**The volume per atom and density of crystals of two elements**

The table below lists the volume per atom and density of 7 crystals of two elements, which I calculated with EAM in LAMMPS 22 Jul 2025. The mean atomic mass in the table is not a result of the calculations. It follows directly from the formula.

```
crystal,volume per atom (Å³),mean atomic mass (u),density (g/cm³)
Al7Co (Cmmm),15.848,31,3.245
Al3Ag (R-3m),16.637,47,4.711
FeCo (Cmmm),11.352,57,8.395
FeCo5 (P2/m),11.203,58,8.659
Fe3Mo (Fm-3m),12.454,66,8.783
CoPt (Pmma),12.717,127,16.584
AgPt3 (Cmmm),15.049,173,19.120
```

If I rank the crystals first by mean atomic mass and then by density, I get the same list both times.